**Computed effective electron mass and effective hole mass for a set of crystals that contain selenium**

For 8 crystals that contain selenium, the effective electron mass and effective hole mass were calculated with RPBE. The program used was SIESTA. The table below shows the results. The structures used here are not relaxed with the same method. They were relaxed earlier with PBEsol.

```
crystal,structure,electron mass (mₑ),hole mass (mₑ)
LiLaW2Se8,I-4,0.8,1.02
Li2Se,antifluorite,0.3,0.60
MgZn3CdSe5,R3m,0.1,0.41
Mg4Cd4Te7Se,P3m1,0.1,0.35
MgCd3Se3S,R3m,0.1,0.34
CdCu2SiSe4,I-4,0.1,0.25
Zn4Cd4Te7Se,P3m1,0.1,0.25
Cd3Se2S,Imm2,0.1,0.25
```

The table shows a tendency for the effective hole mass to increase with the effective electron mass. Some crystals do not fit this tendency. This type of calculation does not establish that all of these crystals can be made, and some of them have never existed outside calculations.